Crystals of four elements: mean nearest-neighbour distance, density of states near the Fermi level, band gap and formation energy

The mean nearest-neighbour distance, density of states near the Fermi level, band gap and formation energy in the following table were computed in CP2K with PBE+D4, for 6 crystals of four elements.

| crystal | structure | mean nearest-neighbour distance (Å) | DOS within 0.2 eV of the Fermi level (states/eV per atom) | band gap (eV) | formation energy (eV/atom) |
|---|---|---|---|---|---|
| InBiTeO | P4/nmm | 2.7675 | 0.432 | 0.00 | −0.5516 |
| Al3SbPN | Imm2 | 2.2075 | 0.207 | 0.00 | −0.3848 |
| SrAg4SbAs | R3m | 2.8211 | 0.145 | 0.00 | −0.2613 |
| Ga3SbPN | Imm2 | 2.2508 | 0.204 | 0.00 | −0.0808 |
| CaAlCuAs2 | Pmmm | 2.6232 | 0.356 | 0.00 | −0.0617 |
| CaAlAgAs2 | Pmmm | 2.6944 | 0.345 | 0.00 | −0.0465 |

SrAg4SbAs has the largest mean nearest-neighbour distance in the table, 2.8211 Å, and Al3SbPN the smallest, 2.2075 Å. Comparing the mean nearest-neighbour distance with the formation energy, there is no clear relation between them for this set of crystals.